Formation energy, elastic constant C12, minimum optical phonon frequency and elastic constant C33 of crystals of space group P-6m2 that contain arsenic

We ran MACE-MPA-0 calculations in MACE for 9 crystals of space group P-6m2 that contain arsenic, and the table gives their formation energy, elastic constant C12, minimum optical phonon frequency and elastic constant C33.

| crystal | formation energy (eV/atom) | C12 (GPa) | min. optical phonon at Γ (cm⁻¹) | C33 (GPa) |
|---|---|---|---|---|
| TbInAs | -0.48 | 105 | -30.19 | 95 |
| Cd2AsI | -0.21 | 55 | 21.20 | 70 |
| Mg4As2Se | -0.62 | 48 | -30.85 | 73 |
| TbGaAs | -0.69 | 103 | 50.80 | 143 |
| CsCa4AsO3 | -1.95 | 51 | -30.18 | 36 |
| RbCa4AsO3 | -1.97 | 54 | -45.31 | 30 |
| KCa4AsO3 | -1.98 | 59 | -47.55 | 43 |
| Ti4AlAsC2 | -0.83 | 112 | 103.41 | 211 |
| Mo2AsP | -0.45 | 102 | 142.50 | 440 |

There is a tendency for the minimum optical phonon frequency to be higher in crystals whose elastic constant C33 is higher. An exception appears with TbInAs (elastic constant C33 95 GPa, minimum optical phonon frequency -30.19 cm⁻¹) and Cd2AsI (elastic constant C33 70 GPa, minimum optical phonon frequency 21.20 cm⁻¹): the crystal with the higher elastic constant C33, TbInAs, has the lower minimum optical phonon frequency. The same happens for Mg4As2Se and CsCa4AsO3. Although Mg4As2Se has the higher elastic constant C33 of the two (73 GPa for Mg4As2Se, 36 GPa for CsCa4AsO3), its minimum optical phonon frequency is lower, with -30.85 cm⁻¹ against -30.18 cm⁻¹ for CsCa4AsO3. Averaged over the 3 crystals that contain calcium, the minimum optical phonon frequency is -41.01 cm⁻¹, against 42.81 cm⁻¹ for the rest. A quick reading aid for the table: negative entries are imaginary frequencies, and any such mode shows that the structure is not stable as given. Calculations like these leave open whether every crystal can be made, and a few of them exist only on paper.